Point defects in crystals that contain tungsten: maximum atomic spin moment and maximum gap near the Fermi level

Here you will find calculated values of the maximum atomic spin moment and maximum gap near the Fermi level for 14 point defects in crystals that contain tungsten. The calculations were done with rev-vdW-DF2 in VASP.

```
crystal,crystal structure,defect,max. spin moment of an atom (μB),max. gap near the Fermi level (eV)
WMoTe3Se,P3m1,"W-on-Se antisite, cell of 24 atoms",0.002,0.274
WMoTe3S,P3m1,"Mo-on-S antisite, cell of 24 atoms",0.027,0.235
WMoO6,P2_1/m,8.33% N,0.551,0.309
WMo3Te8,P-6m2,"Te vacancy (site 2 of 4), cell of 35 atoms",0.579,0.284
WMoSe2S2,P-6m2,"W-on-Se antisite, cell of 24 atoms",1.119,0.356
WMoSe3S,P3m1,"W-on-Se antisite (site 2 of 3), cell of 24 atoms",1.130,0.214
WMoSeS3,P3m1,"W-on-S antisite (site 2 of 3), cell of 24 atoms",1.131,0.374
W3MoSe4S4,Pmm2,"W-on-S antisite (next to 1 Mo and 2 W), cell of 24 atoms",1.229,0.282
WMoTe2Se2,P3m1,"Mo-on-Te antisite (next to 3 Mo), cell of 24 atoms",1.236,0.267
WSeS,P-6m2,"W-on-S antisite, cell of 24 atoms",1.253,0.230
WMoS4,P-6m2,"W-on-S antisite (next to 3 Mo), cell of 24 atoms",1.313,0.262
W3Se2S4,Cm,"W-on-Se antisite (site 2 of 2), cell of 27 atoms",1.314,0.349
W2Mo2Se7S,P3m1,"Fe-doped, cell of 36 atoms",1.322,0.267
W2Mo2TeSe7,Pm,"Mo-on-Se antisite (site 2 of 7), cell of 24 atoms",1.441,0.243
```

There is no clear connection between the maximum atomic spin moment and the maximum gap near the Fermi level among these crystals. The 10 crystals that contain selenium have a mean maximum atomic spin moment of 1.118 μB, and the others one of 0.617 μB. The Mo-on-Se antisite in W2Mo2TeSe7 has the largest maximum atomic spin moment in this set, 1.441 μB, while the W-on-Se antisite in WMoTe3Se has the smallest, 0.002 μB. The W-on-Se antisite in WMoSe3S and the W-on-S antisite in WMoSeS3 are a useful pair to compare. Their maximum atomic spin moment is nearly equal, 1.130 μB and 1.131 μB, while the maximum gap near the Fermi level differs clearly, 0.214 eV and 0.374 eV.